For 11 point defects in crystals that contain copper, the density of states near the Fermi level, change in volume per atom and distance to the site's neighbours given here were obtained from PBE calculations carried out with Quantum ESPRESSO 7.5.

```
crystal,crystal structure,defect,DOS within 0.4 eV of the Fermi level (states/eV per atom),change in volume (%),mean distance to neighbours (Å)
CuAu2Pd3Sn6,P-3m1,25% Ga,0.40,0.159,2.8197
KCu4As2,R-3m,"Si-doped, cell of 28 atoms",0.30,-0.234,2.4992
Ti2CuAu,P4mm,25% Zr,0.62,5.054,2.9937
LiCu2P2,I4/mmm,10% S,0.20,1.214,2.4128
Zn3Cu3P4,P-43m,6.25% S,0.39,0.336,2.4793
Al4CuPt,I422,"In-doped, cell of 24 atoms",0.37,1.803,3.0686
LiCuAu,Imma,25% Al,0.33,-1.359,3.0830
AlCu,NiAs type,25% Au,0.28,7.051,2.8278
Al2CuAg,R3m,25% Au,0.32,2.398,2.8224
Hf2Al3Cu,R-3m,"In-doped, cell of 24 atoms",0.67,1.605,2.6984
CuOsO3,R-3c,"Au-doped, cell of 40 atoms",0.71,1.482,2.1365
```

No consistent pattern links the distance to the site's neighbours to the density of states near the Fermi level among the crystals listed. Of all the crystals in the table, Au-doped CuOsO3 shows the highest density of states near the Fermi level (0.71 states/eV per atom) and LiCu2P2 with 10% S the lowest (0.20 states/eV per atom).